The table below lists the mean nearest-neighbour distance and effective hole mass I have calculated so far for 6 crystals that contain nitrogen, using LDA in Quantum ESPRESSO.

<table>
<tr><th>crystal</th><th>structure</th><th>mean nearest-neighbour distance (Å)</th><th>hole mass (mₑ)</th></tr>
<tr><td>YGa2InN4</td><td>P-42m</td><td>2.016</td><td>1.576</td></tr>
<tr><td>KCu2BN2</td><td>I4/mmm</td><td>1.826</td><td>1.047</td></tr>
<tr><td>HfSi4GeN8</td><td>Pm</td><td>1.752</td><td>1.268</td></tr>
<tr><td>GaB2PN2</td><td>P3m1</td><td>1.639</td><td>0.380</td></tr>
<tr><td>SrCN2</td><td>R-3m</td><td>1.565</td><td>0.830</td></tr>
<tr><td>BN</td><td>wurtzite</td><td>1.549</td><td>0.700</td></tr>
</table>

I find the largest mean nearest-neighbour distance for YGa2InN4, at 2.016 Å, and the smallest mean nearest-neighbour distance for BN, at 1.549 Å. I see a general tendency for a larger effective hole mass to go with a larger mean nearest-neighbour distance. I note an exception in HfSi4GeN8 compared with KCu2BN2: its effective hole mass is larger (1.268 mₑ versus 1.047 mₑ), while its mean nearest-neighbour distance is smaller (1.752 Å versus 1.826 Å).